Crystals of space group P4/mmm: density and shear modulus

For 12 crystals of space group P4/mmm, the density and shear modulus were calculated with PBE+D3(BJ), using CP2K 2026.2, and the results are collected in the table.

| crystal | density (g/cm³) | shear modulus (GPa) |
|---|---|---|
| SrCaGe2O6 | 5.50 | 119 |
| Mg3ZnO4 | 4.35 | 115 |
| SrGe2PbO6 | 7.62 | 113 |
| Sn2AsP | 6.28 | 41 |
| BaCdO2 | 6.45 | 41 |
| SrCaF4 | 3.70 | 34 |
| Ba2CaPbO | 5.88 | 27 |
| RbGeIBr2 | 4.18 | 13 |
| CsRbCl2 | 3.60 | 11 |
| RbSnIBr2 | 3.91 | 9 |
| RbSrIBr2 | 3.42 | 8 |
| CsRbI2 | 4.30 | 8 |

- As a rule, where the shear modulus is higher, the density is higher too.
- Compare SrCaGe2O6 with BaCdO2: although SrCaGe2O6 has the higher shear modulus, 119 GPa as opposed to 41 GPa, its density (5.50 g/cm³) is lower than that of BaCdO2 (6.45 g/cm³).
- The tendency is broken by SrCaF4 and CsRbI2 as well. Here the higher shear modulus belongs to SrCaF4, 34 GPa as opposed to 8 GPa, whereas the density is lower for SrCaF4 (3.70 g/cm³) than for CsRbI2 (4.30 g/cm³).
- Although Mg3ZnO4 (115 GPa) and SrGe2PbO6 (113 GPa) hardly differ in shear modulus, the density is 4.35 g/cm³ for the first and 7.62 g/cm³ for the second.